The 10 crystals of space group Imm2 in the table were treated with r2SCAN in the unnamed code, and their formation energy and mean nearest-neighbour distance are given as calculated. The column of mean atomic mass is fixed by the composition and does not depend on the calculations.

| crystal | formation energy (eV/atom) | mean atomic mass (u) | mean nearest-neighbour distance (Å) |
|---|---|---|---|
| La3Sc | 0.0606 | 115 | 3.487 |
| Ag4Au4Sn | -0.0449 | 149 | 2.898 |
| TiNbMo2 | -0.1302 | 83 | 2.708 |
| Eu2MnCrBi4 | -0.5467 | 156 | 3.081 |
| Al2W2S7O | -0.9030 | 55 | 2.143 |
| Cu2GeO3 | -0.9667 | 41 | 1.822 |
| Hf2Ti2NbC5 | -0.9960 | 61 | 2.231 |
| GeSnO4 | -1.7939 | 43 | 1.925 |
| Si2GeSnO8 | -2.2544 | 31 | 1.800 |
| Hf2SiSnO8 | -2.9390 | 53 | 1.908 |

Ordered by mean nearest-neighbour distance, the crystals fall roughly into the same order of mean atomic mass. The trend does not hold for La3Sc relative to Ag4Au4Sn. The mean nearest-neighbour distance is larger for La3Sc (3.487 Å) than for Ag4Au4Sn (2.898 Å), while the mean atomic mass is lower for La3Sc (115 u) than for Ag4Au4Sn (149 u). The smallest mean nearest-neighbour distance, 1.800 Å, belongs to Si2GeSnO8, and the largest, 3.487 Å, to La3Sc.